Crystals with the rock-salt structure: density and lattice parameter a

This table gives calculated values of density and lattice parameter a for 8 crystals with the rock-salt structure. The calculations were done with PBEsol+SOC in VASP. Bear in mind that the mean atomic mass needs no calculation of this kind, since it comes straight from the formula.

\begin{tabular}{lrrr}
\hline
crystal & density (g/cm³) & a (Å) & mean atomic mass (u) \\
\hline
PbTe & 8.350 & 6.43 & 167 \\
GeTe & 6.427 & 5.91 & 100 \\
GeSe & 5.831 & 5.57 & 76 \\
LaN & 7.032 & 5.25 & 76 \\
ZrC & 6.729 & 4.67 & 52 \\
HfC & 12.967 & 4.60 & 95 \\
HfN & 14.112 & 4.49 & 96 \\
TaC & 14.597 & 4.44 & 96 \\
\hline
\end{tabular}

As a rule, crystals with a higher density have a smaller lattice parameter a, though there are exceptions. Not every pair follows this. The lattice parameter a of PbTe (6.43 Å) is larger than that of GeSe (5.57 Å), even though PbTe has a higher density, 8.350 g/cm³ against 5.831 g/cm³.